### Crystals that contain nitrogen compared by formation energy, volume per atom and density

For 6 crystals that contain nitrogen, the formation energy, volume per atom and density given here were calculated with PBEsol, using SIESTA. The column giving the mean atomic mass follows from the formula and therefore carries no computational uncertainty.

```
crystal,structure,mean atomic mass (u),formation energy (eV/atom),volume per atom (Å³),density (g/cm³)
Zr6HfRuN8,P2/m,58.69,-1.894,11.53,8.5
CaTiN2,I-42d,28.99,-1.695,14.00,3.4
TaNb2N3,Cmmm,68.13,-1.361,10.57,10.7
Ba3CaN2O,P4/mmm,70.87,-1.249,23.81,4.9
Sr4MgZnN4,Cmmm,49.62,-0.824,19.18,4.3
AlGa4InN6,P3m1,42.06,-0.745,12.03,5.8
```

For most pairs of crystals in the table, the one with the higher density has the smaller volume per atom. Ba3CaN2O and CaTiN2 illustrate that the relation is not strict: Ba3CaN2O has the higher density of the two (4.9 g/cm³ against 3.4 g/cm³), yet the larger volume per atom (23.81 Å³ against 14.00 Å³). The higher density of Ba3CaN2O compared with CaTiN2 comes from its mean atomic mass, 70.87 u as opposed to 28.99 u, which more than offsets its larger volume per atom. The highest density in the table belongs to TaNb2N3 (10.7 g/cm³), the lowest to CaTiN2 (3.4 g/cm³).